Values of effective electron mass and minimum direct gap across crystals of two elements

For this entry we calculated the effective electron mass and minimum direct gap of 6 crystals of two elements, using PBE+D3(BJ) as implemented in CP2K. The atomic positions and cell shapes used here were obtained earlier with r2SCAN. Unlike the other columns, the mean atomic mass is simply worked out from the formula.

```
crystal           electron mass (mₑ)  mean atomic mass (u)  minimum direct gap (eV)
InCl3 (R-3c)                     0.4                  55.3                     2.02
Cs2Te3 (Cmc2_1)                  0.4                 129.7                     0.69
InBr3 (R-3c)                     0.3                  88.6                     1.17
InF3 (R-3c)                      0.5                  43.0                     4.19
Na3Sb (P6_3/mmc)                 0.1                  47.7                     0.48
SiO2 (P6_222)                    0.5                  20.0                     5.88
```

Crystals with a larger minimum direct gap tend to have a larger effective electron mass as well, though this is a tendency and not a strict rule. Take InBr3 (minimum direct gap 1.17 eV, effective electron mass 0.3 mₑ) and Cs2Te3 (minimum direct gap 0.69 eV, effective electron mass 0.4 mₑ). The first has the larger minimum direct gap, but its effective electron mass is smaller, which goes against the trend. Of all the entries, SiO2 has the largest minimum direct gap, at 5.88 eV, and Na3Sb has the smallest, at 0.48 eV.